For 8 crystals that contain cadmium I calculated the transverse speed of sound, shear modulus and maximum zone-centre phonon frequency without LO shift with PET-OMat-S, using UPET. The results are in the table below. The mean atomic mass column comes from the chemical formula alone.

```
crystal,structure,transverse speed of sound (km/s),shear modulus (GPa),mean atomic mass (u),"max. phonon at Γ, no LO shift (cm⁻¹)"
CdHg5Te6,Pm,1.50,15.78,157,134.7
ZnCdHg4S6,Cm,1.72,18.83,98,281.1
YCdGe,P6_3/mmc,2.06,28.75,91,186.0
Mg3Cd3TeS5,P3m1,2.12,16.57,58,367.6
MgZnCd2O4,Amm2,2.41,31.37,47,493.0
ZnCdCu2O4,Cm,1.88,20.70,46,504.4
Zn2CdNiO4,Amm2,1.92,20.06,46,547.2
AlInCdO4,R3m,2.70,43.33,45,652.8
```

Transverse speed of sound ranges from 1.50 km/s for CdHg5Te6 up to 2.70 km/s for AlInCdO4. On the whole, shear modulus rises with transverse speed of sound in this table, with some exceptions. Mg3Cd3TeS5 does not fit the trend. Compared with ZnCdCu2O4, its transverse speed of sound is higher (2.12 km/s against 1.88 km/s), while its shear modulus is lower (16.57 GPa against 20.70 GPa). For the crystals that contain oxygen, 4 in all, the transverse speed of sound averages 2.23 km/s. For the remaining ones it averages 1.85 km/s.